# Volume per atom and density of crystals that contain lead

Using VASP 6.6.1 with r2SCAN+rVV10, volume per atom and density were calculated for 14 crystals that contain lead. The table gives the results.

| crystal | structure | volume per atom (Å³) | density (g/cm³) |
|---|---|---|---|
| PbSe2 | fluorite | 29.0 | 6.967 |
| PbSe | zinc blende | 39.5 | 6.012 |
| Tl2PbCl4 | P4/mmm | 32.3 | 5.559 |
| PbS | CsCl type | 23.7 | 8.371 |
| PbS2 | fluorite | 25.0 | 6.002 |
| Mg3PbO4 | Pm | 13.7 | 5.202 |
| PbS | Cmcm | 25.9 | 7.670 |
| PbS2 | Pnnm | 27.5 | 5.452 |
| MgPbS3 | cubic perovskite | 26.3 | 4.132 |
| BePbBr6 | R-3 | 26.7 | 5.400 |
| PbS2 | R3m | 22.9 | 6.544 |
| PbTe | rock salt | 34.3 | 8.102 |
| PbSe | CsCl type | 26.3 | 9.031 |
| Pb2S3 | Pm-3m | 26.7 | 6.356 |

Between MgPbS3 (4.132 g/cm³) and PbSe (CsCl type) (9.031 g/cm³) lies the whole spread of density in this table. No clear relation between volume per atom and density shows up in this table. For reference, density = mean atomic mass / volume per atom. In u and Å³, the factor 1.6605 converts the result to g/cm³.